Crystals of space group P-6m2 that contain selenium: elastic constant C44 and lattice parameter a

Here you will find 8 crystals of space group P-6m2 that contain selenium with their elastic constant C44 and lattice parameter a, each value calculated using PBE+D3(BJ) as implemented in VASP. Not every crystal here has been made, and these calculations cannot tell which ones can be. Some exist only on paper.

```
crystal    C44 (GPa)  a (Å)
WMoSe4         23.39  3.279
WSeS           22.78  3.214
HfTaSe4        19.17  3.526
TaNbW2Se8      16.29  3.350
TaMoSe2S2      14.45  3.289
GaSe           10.61  3.773
InSe           10.31  4.038
GaInTeSe        9.41  4.056
```

The highest elastic constant C44 in the table belongs to WMoSe4, at 23.39 GPa. At the other end, GaInTeSe has the lowest elastic constant C44, at 9.41 GPa. Looking down the table, you will see that a lower elastic constant C44 mostly comes with a larger lattice parameter a, although not in every case. HfTaSe4 runs against this trend. Its lattice parameter a is larger than that of TaMoSe2S2 (3.526 Å against 3.289 Å), yet its elastic constant C44 is higher (19.17 GPa against 14.45 GPa). A mean elastic constant C44 of 20.82 GPa is found for the 3 crystals that contain tungsten, against 12.79 GPa for the remaining ones.